# Formation energy, density of states near the Fermi level, mean nearest-neighbour distance and density for a set of crystals that contain cobalt

The formation energy, density of states near the Fermi level, mean nearest-neighbour distance and density listed here for 10 crystals that contain cobalt are calculated values. We obtained them with AM05 in VASP.

| crystal | structure | formation energy (eV/atom) | DOS within 0.2 eV of the Fermi level (states/eV per atom) | mean nearest-neighbour distance (Å) | density (g/cm³) |
|---|---|---|---|---|---|
| Ti3Co3Si2Ge | P-6 | -0.8169 | 0.783 | 2.3939 | 6.50 |
| Zr3Co3Si2Ge | P-6 | -0.8399 | 0.749 | 2.5074 | 7.35 |
| FeCo3Ni3Pd | P4mm | 0.0169 | 1.061 | 2.4676 | 9.70 |
| Co5Pd | P-6m2 | 0.0685 | 0.887 | 2.4320 | 9.95 |
| CoNi2Ru | F-43m | 0.2676 | 1.756 | 2.4494 | 10.18 |
| Mn3CoNiPt | P4mm | -0.0315 | 0.657 | 2.5027 | 10.58 |
| Hf3Co3Si2Ge | P-6 | -0.8325 | 0.671 | 2.4867 | 10.95 |
| Ta3Co3Si2Ge | P-6 | -0.6092 | 0.778 | 2.4230 | 11.84 |
| CoNiCu3Pt | P4mm | 0.0785 | 1.091 | 2.4877 | 11.88 |
| CoPt3 | Cu3Au type | -0.0564 | 1.338 | 2.7002 | 19.21 |

As a rule, the formation energy is higher where the density of states near the Fermi level is higher. This is a tendency, not a strict law. Ti3Co3Si2Ge and Mn3CoNiPt go against this tendency. Ti3Co3Si2Ge has the higher density of states near the Fermi level of the two (0.783 states/eV per atom against 0.657 states/eV per atom), yet its formation energy (-0.8169 eV/atom) is lower than that of Mn3CoNiPt (-0.0315 eV/atom). The same happens for CoPt3 and Co5Pd. Although CoPt3 has a higher density of states near the Fermi level (1.338 states/eV per atom, against 0.887 states/eV per atom for Co5Pd), its formation energy is lower, at -0.0564 eV/atom compared with 0.0685 eV/atom.

Whether all of these crystals can be made is not something these calculations show. A few of them exist only on paper.